The table lists the change in volume per atom and distance to the site's neighbours of 15 point defects in crystals that contain sulfur, calculated with LDA in CP2K.

```
crystal     crystal structure                                                                defect  change in volume (%)  mean distance to neighbours (Å)
Mg7SeS6                  Imm2                                                              16.7% Sb                   4.9                             2.85
TiS2                 I4_1/amd                                            Sb-doped, cell of 24 atoms                   4.4                             2.56
TiSeS                   P-3m1                                                                25% Bi                   3.8                             2.98
TiSnS4                  P-3m1                                                                25% Cl                   3.3                             2.76
SnSeS                    P3m1  Bi-doped, −1.2% biaxial strain in the (0001) plane, cell of 27 atoms                   0.9                             2.97
Cd3Se2S                 P-3m1                                            As-doped, cell of 24 atoms                   0.8                             2.73
SnS2                CdI2 type  Sb-doped, −1.2% biaxial strain in the (0001) plane, cell of 27 atoms                   0.3                             2.61
NaYS2                    R-3m                                                                25% Cd                  -0.5                             2.82
Bi3Te2S                 P-3m1                                            Se-doped, cell of 48 atoms                  -0.6                             2.89
ZnS               zinc blende                                            Cu-doped, cell of 32 atoms                  -0.8                             2.25
GeS                       R3m                                             O-doped, cell of 32 atoms                  -0.9                             2.67
Zn3Hg3Te5S               P3m1                                                              11.1% Cu                  -1.1                             2.55
MoS2                      R3m                                                              12.5% As                  -1.1                             2.51
Mo4Te7S                  P3m1                                                              4.76% Cl                  -1.1                             2.44
MoSnS4                  P-6m2                                            Cu-doped, cell of 24 atoms                  -3.4                             2.39
```

Of the crystals listed, Mg7SeS6 with 16.7% Sb has the largest change in volume per atom (4.9 %) and Cu-doped MoSnS4 the smallest (-3.4 %). In general, the distance to the site's neighbours is larger where the change in volume per atom is larger. Sb-doped TiS2 does not follow this tendency: its change in volume per atom is larger than that of Se-doped Bi3Te2S (4.4 % compared with -0.6 %), yet its distance to the site's neighbours is smaller (2.56 Å compared with 2.89 Å). Averaged over the 3 crystals that contain titanium, the change in volume per atom is 3.8 %, compared with -0.2 % for the rest.